Using GPAW with LDA, the maximum atomic spin moment, formation energy and band gap were calculated for 11 crystals that contain calcium. The table shows the results. Only the formula is needed for the mean atomic mass, so it does not depend on the calculations.

| crystal | max. spin moment of an atom (μB) | mean atomic mass (u) | formation energy (eV/atom) | band gap (eV) |
|---|---|---|---|---|
| CaTaCo5Ni5 (Cmm2) | 1.4 | 67.4 | 0.0440 | 0.000 |
| CaMn2BiSb (P3m1) | 3.2 | 96.1 | 0.0179 | 0.000 |
| CaHfCo5Ni5 (Cmm2) | 1.4 | 67.2 | -0.0679 | 0.000 |
| CaZrCo5Ni5 (Cmm2) | 1.4 | 60.0 | -0.0752 | 0.000 |
| CaFeH3 (cubic perovskite) | 0.9 | 19.8 | -0.5183 | 0.000 |
| CaMn2AsP (P3m1) | 1.7 | 51.2 | -0.5640 | 0.000 |
| SrCaRu2O6 (Imm2) | 0.5 | 42.6 | -2.1729 | 0.000 |
| CaMnO3 (P6_3/mmc) | 2.5 | 28.6 | -2.4929 | 0.000 |
| Ca2TiMnO6 (P4/mmm) | 2.5 | 27.9 | -2.9983 | 0.000 |
| BaCaVO4 (I4mm) | 0.6 | 41.8 | -3.0251 | 0.000 |
| SrCaVO4 (I4mm) | 0.7 | 34.7 | -3.1371 | 0.000 |

CaTaCo5Ni5 has the highest formation energy in the table, 0.0440 eV/atom, and SrCaVO4 the lowest, -3.1371 eV/atom. In most cases, a crystal with a higher mean atomic mass also has a higher formation energy. BaCaVO4 goes against this tendency. Its mean atomic mass is higher than that of CaFeH3 (41.8 u against 19.8 u), yet its formation energy, -3.0251 eV/atom, is lower than the -0.5183 eV/atom of CaFeH3. Averaged over the 5 crystals that contain oxygen, the formation energy is -2.7653 eV/atom, compared with -0.1939 eV/atom for the rest.